Defect formation energy, density of states near the Fermi level, outward shift of the neighbours and maximum shift of a host atom of carbon vacancies

Here we have calculated the defect formation energy, density of states near the Fermi level, outward shift of the neighbours and maximum shift of a host atom for 11 carbon vacancies, using PBEsol as the method and the unnamed code as the program, and collected the results in a table.

| crystal | crystal structure | defect | defect formation energy (eV) | DOS within 0.4 eV of the Fermi level (states/eV per atom) | mean outward shift of neighbours (Å) | max. shift of a host atom (Å) |
|---|---|---|---|---|---|---|
| Hf8C5 | R-3m | C vacancy (site 1 of 3), cell of 25 atoms | 3.3 | 0.5 | 0.05 | 0.067 |
| TiVRuC | P-3m1 | C vacancy (next to 6 V), cell of 31 atoms | 2.1 | 0.8 | 0.06 | 0.070 |
| LuYB4C4 | P4/m | C vacancy, cell of 39 atoms | 3.3 | 0.2 | 0.06 | 0.494 |
| Zr2SnC | P6_3/mmc | C vacancy, cell of 31 atoms | 3.1 | 0.4 | 0.07 | 0.070 |
| ZrHf2TiC2N2 | P4/mmm | C vacancy, cell of 31 atoms | 1.5 | 0.3 | 0.07 | 0.111 |
| Hf3CN2 | Immm | C vacancy, cell of 29 atoms | 2.0 | 0.3 | 0.07 | 0.085 |
| Zr8C3N5 | Cm | C vacancy (site 3 of 3), cell of 31 atoms | 1.3 | 0.3 | 0.08 | 0.100 |
| HfTa2NbC4 | C2/m | C vacancy (next to 1 Hf, 2 Nb and 3 Ta), cell of 31 atoms | 0.5 | 0.3 | 0.09 | 0.112 |
| TaV2MoC4 | C2/m | C vacancy (next to 1 Mo, 2 Ta and 3 V), cell of 31 atoms | -0.3 | 0.5 | 0.11 | 0.182 |
| Hf2TiC3 | I4/mmm | C vacancy (next to 2 Hf and 4 Ti), cell of 29 atoms | 0.7 | 0.2 | 0.12 | 0.153 |
| ZrVC2 | P4/mmm | C vacancy (next to 4 V and 2 Zr), +1.5% biaxial strain in the (001) plane, cell of 31 atoms | -1.5 | 0.4 | 0.17 | 0.268 |

Reading down the column, we find that the outward shift of the neighbours is largest for the C vacancy in ZrVC2, at 0.17 Å, and smallest for the C vacancy in Hf8C5, at 0.05 Å. As a rule of thumb for this table, a larger outward shift of the neighbours mostly comes with a lower defect formation energy, even if not every pair of crystals follows it. An exception can be found in the C vacancy in Zr2SnC and the C vacancy in TiVRuC. With 0.07 Å, the C vacancy in Zr2SnC has a larger outward shift of the neighbours than the C vacancy in TiVRuC with 0.06 Å, yet its defect formation energy (3.1 eV) is higher than the defect formation energy of the C vacancy in TiVRuC (2.1 eV). If we separate the crystals that contain vanadium from the others, we find a mean outward shift of the neighbours of 0.11 Å for these 3 and 0.08 Å for the remaining ones. All defects here are neutral, and their energies refer to atoms exchanged with the pure elements.